Below, the mean nearest-neighbour distance and surface energy of 9 films with (10-10) faces that contain titanium are shown. These values were obtained from PET-OMat-S calculations in UPET 0.3.1.

```
crystal             crystal structure    film  mean nearest-neighbour distance (Å)  surface energy (J/m²)
Ti(10-10)                         hcp  12.7 Å                                2.856                   1.81
Zr3Ti3SiGe2(10-10)              P-62m  12.1 Å                                2.668                   1.93
TiAgGe(10-10)                   P-62m  11.7 Å                                2.616                   1.25
TiAl3Ni2(10-10)                 P-3m1   4.8 Å                                2.433                   1.43
TiFeS2(10-10)                   P-3m1   8.7 Å                                2.347                   0.52
TiNbAlC(10-10)                  P-3m1  13.3 Å                                2.297                   2.56
TiTaN2(10-10)                   P-3m1  12.7 Å                                2.137                   1.57
TiWN2(10-10)                    P-3m1   9.8 Å                                2.048                   0.98
Ti3CN2(10-10)                   P-3m1   7.9 Å                                1.991                   3.00
```

For these crystals, the surface energy cannot be told from the mean nearest-neighbour distance. No clear relation is found.